Here we present minimum direct gap, electron affinity and ionisation energy for 7 films that contain selenium, all calculated with BLYP in SIESTA 5.4.2. Structural relaxation was done separately, with PBE.

```
crystal           crystal structure   film  minimum direct gap (eV)  electron affinity (eV)  ionisation energy (eV)
MgZn4Se4S(11-20)                R3m  6.1 Å                    2.376                    3.10                     5.5
CdPbSeS(11-20)                  R3m  8.5 Å                    1.908                    3.25                     5.0
Cd2HgSeS2(11-20)               P3m1  4.3 Å                    1.923                    3.47                     5.4
Pb4TeSeS2(11-20)                R3m  6.6 Å                    0.904                    3.51                     4.3
Pb6SeS5(110)                   P2/m  7.4 Å                    1.023                    3.73                     4.7
Sc2GeTe3Se(100)                Imm2  8.7 Å                    0.587                    3.81                     4.3
ScSnSe2I(100)                 I-4m2  9.0 Å                    1.360                    3.95                     5.3
```

In this set, the electron affinity spans 3.10 eV (MgZn4Se4S(11-20)) to 3.95 eV (ScSnSe2I(100)). As a general tendency, the electron affinity is smaller in crystals whose minimum direct gap is larger. For ScSnSe2I(100) and Pb4TeSeS2(11-20) the pattern is reversed: ScSnSe2I(100) leads in minimum direct gap (1.360 eV against 0.904 eV), yet its electron affinity is larger (3.95 eV against 3.51 eV).